## Table of formation energy, density and lattice parameter a for crystals of space group P3m1 that contain carbon

For 8 crystals of space group P3m1 that contain carbon, the formation energy, density and lattice parameter a were calculated with r2SCAN, using VASP, and are given below. The column of mean atomic mass was derived from the formulas alone.

| crystal | formation energy (eV/atom) | mean atomic mass (u) | density (g/cm³) | a (Å) |
|---|---|---|---|---|
| Si3Sn4C | 0.652 | 71 | 4.8 | 4.080 |
| Si4Ge3Pb2C3 | 0.608 | 65 | 5.8 | 3.727 |
| HfTiPC | −0.957 | 67 | 8.0 | 3.303 |
| HfSi3C4 | −0.254 | 39 | 5.5 | 3.179 |
| HfTi3Al2C2 | −0.798 | 50 | 5.7 | 3.115 |
| TaBC2 | 0.523 | 54 | 8.6 | 3.061 |
| Zr3Mo3C2N4 | −0.754 | 53 | 7.8 | 3.043 |
| SiC3 | 0.411 | 16 | 3.3 | 2.820 |

In most cases, a larger lattice parameter a went with a higher mean atomic mass. HfSi3C4 and TaBC2 went against this. With a lattice parameter a of 3.179 Å, HfSi3C4 exceeded TaBC2, at 3.061 Å, yet the mean atomic mass of HfSi3C4 was 39 u and thus lower than the 54 u of TaBC2. The calculated lattice parameter a was largest for Si3Sn4C (4.080 Å) and smallest for SiC3 (2.820 Å).